The table lists 9 point defects in crystals that contain aluminium. For each, it gives the defect formation energy and density of states near the Fermi level. The values were calculated with PBEsol in VASP 6.6.1.

| crystal | crystal structure | defect | defect formation energy (eV) | DOS within 0.4 eV of the Fermi level (states/eV per atom) |
|---|---|---|---|---|
| Al7GaAs8 | C2/m | Al-on-As antisite (site 1 of 3), cell of 32 atoms | 1.434 | 0.27 |
| Al3Cu2 | C2/m | Al-on-Cu antisite, cell of 35 atoms | 0.664 | 0.31 |
| TiAl6W | C2/m | Ti-on-Al antisite (next to 8 Al, 2 Ti and 2 W), cell of 24 atoms | 0.032 | 0.35 |
| ZrAl6W | C2/m | Zr-on-Al antisite (next to 8 Al, 3 W and 1 Zr), +1% biaxial strain in the (001) plane, cell of 24 atoms | 1.254 | 0.37 |
| AlInSbAs | R3m | As vacancy, cell of 27 atoms | 1.066 | 0.39 |
| Al4FeHgS8 | F-43m | Al vacancy, cell of 27 atoms | 5.017 | 0.40 |
| Al3Ni | Cmmm | Ni vacancy, cell of 47 atoms | 1.644 | 0.41 |
| TiAlPt2 | P4/mmm | Al-on-Ti antisite, −1% biaxial strain in the (001) plane, cell of 48 atoms | 0.514 | 0.66 |
| Nb2Al | P6_3/mmc | Al-on-Nb antisite (14-fold site), cell of 36 atoms | 0.437 | 0.68 |

Of all the crystals, the Al vacancy in Al4FeHgS8 reached the highest defect formation energy: 5.017 eV. The Ti-on-Al antisite in TiAl6W had the lowest defect formation energy: 0.032 eV. No clear pattern connected defect formation energy with density of states near the Fermi level among these crystals. All defects were neutral. Atoms were exchanged with the pure elements to get the energies.